In a series of VASP calculations with PBE, the bulk modulus and elastic constant C33 were determined for 16 crystals of space group R3m that contain phosphorus, and the table summarizes the outcome.

```json
[
  {"crystal": "Mg2PCl", "bulk modulus (GPa)": 26.9, "C33 (GPa)": 23.4},
  {"crystal": "BaYbPBr", "bulk modulus (GPa)": 31.1, "C33 (GPa)": 47.9},
  {"crystal": "CsScPBr", "bulk modulus (GPa)": 31.2, "C33 (GPa)": 63.2},
  {"crystal": "GaCuPCl", "bulk modulus (GPa)": 54.3, "C33 (GPa)": 93.4},
  {"crystal": "Ga2In3AsP4", "bulk modulus (GPa)": 60.7, "C33 (GPa)": 126.3},
  {"crystal": "Al5As4P", "bulk modulus (GPa)": 70.2, "C33 (GPa)": 141.0},
  {"crystal": "Ga2AsP", "bulk modulus (GPa)": 67.8, "C33 (GPa)": 144.8},
  {"crystal": "Ga5As2P3", "bulk modulus (GPa)": 70.1, "C33 (GPa)": 149.9},
  {"crystal": "Ga7As2P5", "bulk modulus (GPa)": 71.9, "C33 (GPa)": 153.5},
  {"crystal": "Al4InP5", "bulk modulus (GPa)": 77.4, "C33 (GPa)": 153.9},
  {"crystal": "InBSbP", "bulk modulus (GPa)": 69.0, "C33 (GPa)": 169.6},
  {"crystal": "GaBSbP", "bulk modulus (GPa)": 82.4, "C33 (GPa)": 196.0},
  {"crystal": "Al4P3N", "bulk modulus (GPa)": 92.9, "C33 (GPa)": 207.1},
  {"crystal": "GaBP2", "bulk modulus (GPa)": 103.5, "C33 (GPa)": 265.7},
  {"crystal": "B4P3N", "bulk modulus (GPa)": 180.4, "C33 (GPa)": 482.2},
  {"crystal": "B2PN", "bulk modulus (GPa)": 213.2, "C33 (GPa)": 599.8}
]
```

A general tendency emerges from the data, in that a higher bulk modulus is usually found in crystals with a higher elastic constant C33. Not all crystals follow the trend, as InBSbP and Al5As4P show. The elastic constant C33 is higher for InBSbP (169.6 GPa versus 141.0 GPa), but the bulk modulus of InBSbP, 69.0 GPa, is lower than that of Al5As4P, 70.2 GPa. For the 3 crystals that contain nitrogen, the mean bulk modulus is 162.2 GPa, and for all other crystals in the table it is 62.8 GPa.

The calculations leave open whether each crystal can be made in practice, and some of them exist only on paper.